Crystals of space group P4/mmm that contain titanium: volume per atom and formation energy

Collected below are 15 crystals of space group P4/mmm that contain titanium and their volume per atom and formation energy, each value the result of a PET-OMat-S calculation in UPET.

| crystal | volume per atom (Å³) | formation energy (eV/atom) |
|---|---|---|
| TiRu2Mo | 14.72 | -0.272 |
| Ti2CuW | 15.43 | -0.072 |
| HfTiSi2 | 18.00 | -0.465 |
| Ti3Rh2Mo | 15.23 | -0.601 |
| TiMoCN | 10.08 | -0.653 |
| TiTaAl6 | 15.89 | -0.357 |
| Ti2CoPt | 14.60 | -0.589 |
| TiAl3Ni2 | 13.37 | -0.587 |
| Ti2PtRh | 15.48 | -0.784 |
| HfTiGe2 | 18.93 | -0.506 |
| Ti3Ru2Mo | 15.02 | -0.524 |
| TiNbAl2 | 16.60 | -0.355 |
| ZrTi2NbN4 | 10.73 | -1.536 |
| MgTi | 19.26 | 0.193 |
| TiAlN2 | 9.18 | -1.362 |

Looking at volume per atom alone, MgTi leads with 19.26 Å³, and TiAlN2 trails with 9.18 Å³. By and large, the larger the volume per atom, the higher the formation energy. The tendency has exceptions, among them HfTiGe2 and Ti2CuW. Although the volume per atom of HfTiGe2 is larger, at 18.93 Å³ against 15.43 Å³, its formation energy is lower: -0.506 eV/atom against -0.072 eV/atom.